Calculated density, band gap and volume per atom of crystals of two elements

Here you find 7 crystals of two elements with their density, band gap and volume per atom, each calculated with BLYP+D3(BJ) in the unnamed plane-wave code.

| crystal | structure | density (g/cm³) | band gap (eV) | volume per atom (Å³) |
|---|---|---|---|---|
| BeS | zinc blende | 2.47 | 3.31 | 13.81 |
| ZnS | P6_3mc | 4.14 | 2.14 | 19.52 |
| MgSe | rock salt | 4.39 | 1.95 | 19.53 |
| BAs | zinc blende | 5.25 | 1.42 | 13.55 |
| ZnO | wurtzite | 5.57 | 0.92 | 12.14 |
| PbSe | rock salt | 8.14 | 0.46 | 29.17 |
| Ti3Si | Fm-3m | 5.01 | 0.00 | 14.23 |

In this table the band gap does not follow the volume per atom in any clear way. PbSe has the largest volume per atom in the table, 29.17 Å³, and ZnO has the smallest, 12.14 Å³.